Here you will find 10 crystals of the Cu3Au type, each with its density, lattice parameter a and Fermi velocity as calculated in Quantum ESPRESSO at the WC level.

| crystal | density (g/cm³) | a (Å) | mean Fermi velocity (×10⁵ m/s) |
|---|---|---|---|
| TiPd3 | 10.5 | 3.8773 | 2.51 |
| AlFe3 | 6.9 | 3.6052 | 2.93 |
| Li3Au | 5.9 | 3.9404 | 7.07 |
| Ni3Pt | 13.1 | 3.6072 | 2.52 |
| ScGa3 | 6.3 | 4.0557 | 6.96 |
| TiPt3 | 17.6 | 3.9060 | 2.66 |
| ZrZn3 | 7.5 | 4.0005 | 4.33 |
| MgIn3 | 6.4 | 4.5815 | 12.71 |
| ScIn3 | 7.3 | 4.4543 | 6.46 |
| YIn3 | 7.5 | 4.5742 | 7.32 |

MgIn3 has the largest lattice parameter a in the table, at 4.5815 Å, and AlFe3 the smallest, at 3.6052 Å. A larger lattice parameter a tends to come with a higher Fermi velocity in this table. TiPd3 does not fit this tendency. Its lattice parameter a is larger than that of AlFe3 (3.8773 Å against 3.6052 Å), yet its Fermi velocity is lower (2.51 ×10⁵ m/s against 2.93 ×10⁵ m/s). Averaged over the 3 crystals that contain indium, the lattice parameter a is 4.5367 Å. For the rest it is 3.8560 Å.